# Crystals that contain lanthanum: band gaps

Below you will find 6 crystals that contain lanthanum, together with their band gaps. These numbers were calculated using CP2K and PBE. These calculations start from crystal structures that had been relaxed with another method, namely r2SCAN. The mean atomic mass in the table is not a result of the calculations. It follows directly from the chemical formula. With PBE, calculated band gaps usually come out smaller than the measured values.

| crystal | mean atomic mass (u) | band gap (eV) |
|---|---|---|
| KLaHf2O6 (P4/mmm) | 63.10 | 3.4 |
| La2ScInO6 (R3) | 53.36 | 4.2 |
| KLaZr2O6 (P4/mmm) | 45.64 | 3.0 |
| LaY2AlO6 (R3) | 43.97 | 4.1 |
| KLaTi2O6 (P4/mmm) | 36.97 | 1.8 |
| NaLaTi2O6 (Fm-3m) | 35.36 | 1.7 |

There is a tendency here: the larger the band gap, the higher the mean atomic mass. It does not hold for every pair. Not every pair follows this. The mean atomic mass of La2ScInO6 (53.36 u) is lower than that of KLaHf2O6 (63.10 u), even though La2ScInO6 has a larger band gap, 4.2 eV against 3.4 eV.